### A table of band gaps for crystals of four elements

For 8 crystals of four elements, the band gaps were calculated with LDA, using VASP. The results are gathered in the table below. Before these calculations, the structures had been relaxed with another method, PBEsol. The mean atomic mass in the table is not a result of the calculations. It follows directly from the formula.

| crystal | band gap (eV) | mean atomic mass (u) |
|---|---|---|
| Zr6SiSnB (P-62m) | 0.000 | 78.3 |
| Ba2TaBiO6 (R-3) | 2.432 | 76.1 |
| ZrHfNb4N6 (C2/m) | 0.000 | 60.4 |
| Hf3Ge3N4O6 (Amm2) | 1.018 | 56.6 |
| NaAgAu2F8 (I422) | 1.232 | 56.4 |
| AlGaAsP (P3m1) | 1.116 | 50.7 |
| La2TiZnO6 (Fm-3m) | 2.334 | 48.7 |
| LaYB6C6 (R3m) | 0.000 | 26.1 |

In this table the band gap and the mean atomic mass show no clear relation to each other. If we take the 3 crystals that contain oxygen, their mean band gap is 1.928 eV. For the remaining crystals it is 0.470 eV.